### Computed values for films with (11-20) faces that contain oxygen: minimum direct gap, mean nearest-neighbour distance, electron affinity and surface energy

The following table gives calculated values for 10 films with (11-20) faces that contain oxygen: the minimum direct gap, mean nearest-neighbour distance, electron affinity and surface energy, obtained with r2SCAN in the unnamed plane-wave code.

```
crystal           crystal structure    film  minimum direct gap (eV)  mean nearest-neighbour distance (Å)  electron affinity (eV)  surface energy (J/m²)
La2O3(11-20)                  P-3m1   9.8 Å                     3.15                                2.336                     0.9                  1.147
SnPb3O6(11-20)                  R-3  11.9 Å                     1.16                                2.113                     4.3                  0.819
Li2NbBiO6(11-20)                R-3  10.5 Å                     1.52                                1.942                     6.0                  1.088
LiNbO2(11-20)              P6_3/mmc   4.3 Å                     0.41                                1.934                     2.8                  2.369
WO3(11-20)                   P6/mmm   8.7 Å                     1.14                                1.906                     6.1                  1.350
MgZn3O4(11-20)                  R3m   4.8 Å                     2.19                                1.884                     3.6                  1.274
LiNbO3(11-20)                   R3c   7.8 Å                     3.37                                1.873                     4.1                  1.300
ScZnAlO4(11-20)                 R3m   4.8 Å                     3.49                                1.866                     2.5                  1.498
KSrCO3F(11-20)                P-6m2   5.2 Å                     4.24                                1.826                     1.3                  0.511
ZnSiO3(11-20)                   R-3   4.8 Å                     3.42                                1.758                     3.8                  1.300
```

- As a tendency, a larger minimum direct gap goes with a smaller mean nearest-neighbour distance. A few crystals may depart from it.
- The trend does not hold for La2O3(11-20) and WO3(11-20). Although La2O3(11-20) has the larger minimum direct gap, 3.15 eV compared with 1.14 eV, its mean nearest-neighbour distance of 2.336 Å is larger than that of WO3(11-20), 1.906 Å.
- With 4.24 eV, the minimum direct gap of KSrCO3F(11-20) is the largest in the table. The minimum direct gap of LiNbO2(11-20), 0.41 eV, is the smallest.